## Crystals of three elements: minimum direct gap, density and volume per atom

The table lists the minimum direct gap, density and volume per atom of 12 crystals of three elements, calculated with LDA in CP2K. Unlike the other columns, the mean atomic mass comes from the formula alone, not from the calculations.

```
crystal         structure  minimum direct gap (eV)  density (g/cm³)  volume per atom (Å³)  mean atomic mass (u)
Pb2TeSe              C2/m                     0.28              8.8                29.457                 155.2
Ge3PbO8              C2/m                     0.76              7.6                10.006                  46.1
Ga2InN3             I-4m2                     0.76              6.6                12.473                  49.4
YCuTe2               P3m1                     1.25              6.4                26.526                 101.9
Zr2TiO6             P-3m1                     2.08              6.0                10.007                  36.3
CsAgO              I4/mmm                     1.42              5.6                25.183                  85.6
SiGeO4            P-42_1m                     3.35              5.5                 8.349                  27.5
AlCuO2               R-3m                     2.55              5.3                 9.612                  30.6
GaAlN2             Pca2_1                     3.22              4.8                10.680                  31.2
Mg5ZnO6              C2/m                     3.53              4.2                 9.281                  23.6
ScAlN2                R3m                     3.10              3.5                12.021                  25.0
KMgF3    cubic perovskite                     7.62              3.3                12.208                  24.1
```

As a rule, the minimum direct gap is smaller where the density is higher. The tendency does not hold for SiGeO4 and ScAlN2. Although SiGeO4 has a higher density (5.5 g/cm³ against 3.5 g/cm³), its minimum direct gap is larger than that of ScAlN2 (3.35 eV against 3.10 eV). The lowest density belongs to KMgF3 (3.3 g/cm³), the highest density to Pb2TeSe (8.8 g/cm³).